**A table of density and mean nearest-neighbour distance for crystals of three elements**

For 11 crystals of three elements, the table gives the density and mean nearest-neighbour distance. These are calculated values, obtained with Stillinger-Weber in LAMMPS. Unlike the other columns, the mean atomic mass is taken from the formula rather than calculated.

| crystal | structure | density (g/cm³) | mean nearest-neighbour distance (Å) | mean atomic mass (u) |
|---|---|---|---|---|
| Cd4Te3Se | Amm2 | 5.852 | 2.72 | 113.93 |
| Zn2Cd3Te5 | Imm2 | 5.809 | 2.70 | 110.60 |
| ZnCd5Se6 | R3 | 5.684 | 2.55 | 91.77 |
| Hg4SeS3 | P-43m | 7.851 | 2.55 | 122.19 |
| Cd2SeS | Cc | 5.316 | 2.55 | 83.96 |
| Zn3Te2Se | C222 | 5.547 | 2.53 | 88.39 |
| ZnCdSe2 | Cm | 5.552 | 2.50 | 83.93 |
| Zn5Te2Se3 | R3m | 5.418 | 2.50 | 81.90 |
| ZnCd6S7 | I-4m2 | 4.761 | 2.49 | 68.88 |
| ZnCd6S7 | Cm | 4.754 | 2.47 | 68.88 |
| Zn2SeS | R3m | 4.685 | 2.38 | 60.45 |

As a rule, the mean atomic mass is higher where the mean nearest-neighbour distance is larger, with some exceptions. Compare Zn2Cd3Te5 and Hg4SeS3. The mean nearest-neighbour distance is larger for Zn2Cd3Te5 (2.70 Å against 2.55 Å), but the mean atomic mass of Zn2Cd3Te5 is lower (110.60 u against 122.19 u), contrary to the trend.